# Comparing ionisation energy, electron affinity and mean nearest-neighbour distance across films that contain germanium

The following table covers 7 films that contain germanium. It shows their calculated ionisation energy, electron affinity and mean nearest-neighbour distance, obtained with PBEsol in VASP 6.6.1.

| crystal | crystal structure | film | ionisation energy (eV) | electron affinity (eV) | mean nearest-neighbour distance (Å) |
|---|---|---|---|---|---|
| GeO2(001) | P4_12_12 | 7.2 Å | 8.1 | 5.877 | 1.714 |
| MgGeN2(11-20) | P3m1 | 9.6 Å | 4.8 | 4.009 | 1.855 |
| Al4GeO8(001) | C2/m | 7.6 Å | 6.7 | 4.805 | 1.786 |
| CdGeN2(11-20) | P3m1 | 4.9 Å | 5.4 | 5.117 | 1.896 |
| GeS(11-20) | R3m | 11.3 Å | 4.8 | 4.084 | 2.435 |
| GeSnO4(100) | Cmmm | 9.7 Å | 7.8 | 7.124 | 1.910 |
| Mg2Ge(111) | antifluorite | 14.7 Å | 3.3 | 2.930 | 2.725 |

The ionisation energy is highest for GeO2(001) (8.1 eV) and lowest for Mg2Ge(111) (3.3 eV). On the whole, a higher ionisation energy goes with a larger electron affinity in this table. A few crystals may not follow this. GeO2(001) and GeSnO4(100) go against this tendency. GeO2(001) has the higher ionisation energy of the two (8.1 eV and 7.8 eV), but its electron affinity of 5.877 eV is smaller than that of GeSnO4(100), which is 7.124 eV. The 3 crystals that contain oxygen have a mean ionisation energy of 7.5 eV. For the rest, the mean is 4.6 eV.